The table below lists the density of states near the Fermi level and substitution energy of 16 aluminium-doped crystals, all of which I calculated with PBE in VASP.

```
crystal     crystal structure                      defect  DOS within 0.4 eV of the Fermi level (states/eV per atom)  substitution energy (eV)
FeCu2GeS4               I-42m  Al-doped, cell of 32 atoms                                                       0.37                    −1.759
Cu3AuSn4                 P2/m  Al-doped, cell of 32 atoms                                                       0.36                    −0.057
MnZn                CsCl type  Al-doped, cell of 32 atoms                                                       0.67                    −0.196
Cd3Se2S                 P-3m1  Al-doped, cell of 24 atoms                                                       0.08                    −0.602
IrSi                     Pnma  Al-doped, cell of 32 atoms                                                       0.37                     0.125
FeSn                   P6/mmm  Al-doped, cell of 36 atoms                                                       0.73                    −0.371
Ti2CdPb                  Pmmm  Al-doped, cell of 32 atoms                                                       0.91                    −0.535
CoNi2RuSi8             P4/mmm  Al-doped, cell of 24 atoms                                                       0.26                     1.954
NbSnS2               P6_3/mmc  Al-doped, cell of 32 atoms                                                       0.35                     0.378
SiGe2Sn3                 P3m1  Al-doped, cell of 24 atoms                                                       0.14                     0.096
Si3Ge4Sn2C               Imm2  Al-doped, cell of 30 atoms                                                       0.17                    −0.049
Co2SiO4                spinel  Al-doped, cell of 28 atoms                                                       0.63                    −0.070
WGe2                   I4/mmm  Al-doped, cell of 27 atoms                                                       0.29                    −0.647
In                        hcp  Al-doped, cell of 36 atoms                                                       0.49                     0.521
Si4Ge3C                  Amm2  Al-doped, cell of 32 atoms                                                       0.15                    −1.034
ZnAgPt2                P4/mmm  Al-doped, cell of 32 atoms                                                       0.33                    −2.049
```

For these crystals, knowing the substitution energy does not tell me much about the density of states near the Fermi level. Of all the crystals in the table, Al-doped CoNi2RuSi8 has the highest substitution energy (1.954 eV) and Al-doped ZnAgPt2 the lowest (−2.049 eV).

The defects are neutral, and their energies are for atoms exchanged with the pure elements.